**Computed formation energy, elastic constant C11, shear modulus and bulk modulus for crystals of two elements**

We computed the formation energy, elastic constant C11, shear modulus and bulk modulus of 7 crystals of two elements at the SevenNet-l3i5 level in SevenNet 0.13.0, and the table gathers the values.

| crystal | structure | formation energy (eV/atom) | C11 (GPa) | shear modulus (GPa) | bulk modulus (GPa) |
|---|---|---|---|---|---|
| GeO2 | P4_12_12 | -1.6139 | 45.6 | 23.6 | 19 |
| CuAu3 | Cu3Au type | -0.0156 | 159.6 | 23.2 | 136 |
| ZrHf | R-3m | 0.0178 | 133.7 | 23.3 | 102 |
| InN | zinc blende | 0.0640 | 160.2 | 46.2 | 126 |
| Ni5Pd | P-6m2 | 0.0513 | 316.4 | 67.5 | 222 |
| SnO2 | Fd-3m | -1.4467 | 123.2 | 47.5 | 82 |
| LaTe | rock salt | -1.5959 | 128.2 | 13.5 | 53 |

Looking at the elastic constant C11, the largest value belongs to Ni5Pd (316.4 GPa) and the smallest to GeO2 (45.6 GPa). On the whole, the bulk modulus rises with the elastic constant C11. InN and CuAu3 run against this pattern. InN has the higher elastic constant C11 (160.2 GPa vs. 159.6 GPa), and still its bulk modulus, 126 GPa, is lower than the 136 GPa found for CuAu3.